# Calculated volume per atom, static permittivity and refractive index of crystals that contain sodium

For 7 crystals that contain sodium, we collect here the volume per atom, static permittivity and refractive index as obtained from PBE calculations carried out in Quantum ESPRESSO 7.5.

<table>
<tr><th>crystal</th><th>volume per atom (Å³)</th><th>static relative permittivity</th><th>long-wavelength refractive index</th></tr>
<tr><td>Na3LiBr4 (P-43m)</td><td>33.39</td><td>4.30</td><td>1.548</td></tr>
<tr><td>NaCl (P6_3/mmc)</td><td>28.12</td><td>4.62</td><td>1.475</td></tr>
<tr><td>Na4BrCl3 (Pm-3m)</td><td>24.36</td><td>7.30</td><td>1.602</td></tr>
<tr><td>CsNaF2 (R-3m)</td><td>20.12</td><td>11.56</td><td>1.497</td></tr>
<tr><td>Na2MoO4 (spinel)</td><td>14.01</td><td>6.69</td><td>1.692</td></tr>
<tr><td>NaO (P-62m)</td><td>12.95</td><td>6.20</td><td>1.578</td></tr>
<tr><td>NaLiPtH4 (I-4m2)</td><td>11.63</td><td>15.21</td><td>1.971</td></tr>
</table>

The largest volume per atom in the table belongs to Na3LiBr4 (33.39 Å³), and the smallest to NaLiPtH4 (11.63 Å³). In most cases, a crystal with a larger volume per atom than another has a lower refractive index. An example of an exception is provided by Na3LiBr4 and NaCl. The volume per atom is larger for Na3LiBr4 (33.39 Å³) than for NaCl (28.12 Å³), but the refractive index is higher for Na3LiBr4, at 1.548 against 1.475.